We calculated formation energy and mean nearest-neighbour distance for 11 crystals that contain oxygen with PBE, running VASP 6.6.1. The values follow. Unlike the other columns, mean atomic mass is taken from the formula, not calculated.

```
crystal              mean atomic mass (u)  formation energy (eV/atom)  mean nearest-neighbour distance (Å)
CaFeO2 (Pmmm)                          32                     −1.7902                               2.2740
BaSrZrSnO6 (Pmmm)                      53                     −2.7471                               2.2543
KTe2O6 (Fd-3m)                         43                     −1.1692                               2.1307
LuTaPb2O6 (R3)                         87                     −2.3041                               2.1189
InAu3O2 (Pmma)                        123                     −0.1223                               2.1155
AlGaHg2O4 (P-3m1)                      70                     −1.4577                               2.0922
SrCa3Sc2Ru2O12 (R3)                    35                     −2.4812                               2.0617
LiAlPb2O6 (Pmm2)                       54                     −1.3086                               2.0347
Hf3GeO8 (Cmcm)                         61                     −3.0140                               1.9946
ZnSnO3 (C2/m)                          46                     −1.5248                               1.9883
W3MoO12 (Pmmm)                         52                     −2.0756                               1.9138
```

InAu3O2 has the highest formation energy in the table, −0.1223 eV/atom. The lowest belongs to Hf3GeO8, with −3.0140 eV/atom. The table shows no clear tendency connecting formation energy with mean atomic mass.